For 11 crystals that contain aluminium, the elastic constant C12 and shear modulus were calculated with HSE06, using VASP 6.6.1, and the results are collected in the following table.

<table>
<tr><th>crystal</th><th>C12 (GPa)</th><th>shear modulus (GPa)</th></tr>
<tr><td>AlAgHg2Te4 (I-42m)</td><td>35.09</td><td>16.8</td></tr>
<tr><td>AlAgTe2 (P-4m2)</td><td>23.29</td><td>17.5</td></tr>
<tr><td>AlCd2AgSe4 (I-42m)</td><td>45.78</td><td>17.8</td></tr>
<tr><td>AlAgTe2 (I-42d)</td><td>36.42</td><td>18.0</td></tr>
<tr><td>AlCuTe2 (I-42d)</td><td>39.26</td><td>25.9</td></tr>
<tr><td>Al4GaAs3N2 (I-4m2)</td><td>59.61</td><td>58.5</td></tr>
<tr><td>Al2CuAgO4 (P-6m2)</td><td>83.66</td><td>69.4</td></tr>
<tr><td>Al4SeCN2 (I-42m)</td><td>107.44</td><td>93.8</td></tr>
<tr><td>Al4CSN2 (I-42m)</td><td>116.89</td><td>98.3</td></tr>
<tr><td>Ca2NbAlO6 (Fm-3m)</td><td>117.03</td><td>113.7</td></tr>
<tr><td>AlN (wurtzite)</td><td>142.87</td><td>132.1</td></tr>
</table>

- Of the crystals listed, AlN has the highest shear modulus, 132.1 GPa, and AlAgHg2Te4 the lowest, 16.8 GPa.
- A tendency can be seen in the table: a higher shear modulus mostly comes with a higher elastic constant C12.
- Not every pair follows this pattern. For AlAgTe2 (P-4m2) the shear modulus is 17.5 GPa and for AlAgHg2Te4 it is 16.8 GPa, so AlAgTe2 (P-4m2) has the higher shear modulus, yet the elastic constant C12 of AlAgTe2 (P-4m2), 23.29 GPa, is lower than the 35.09 GPa of AlAgHg2Te4.
- A mean shear modulus of 19.6 GPa is found for the 4 crystals that contain tellurium, compared with 83.4 GPa for the rest.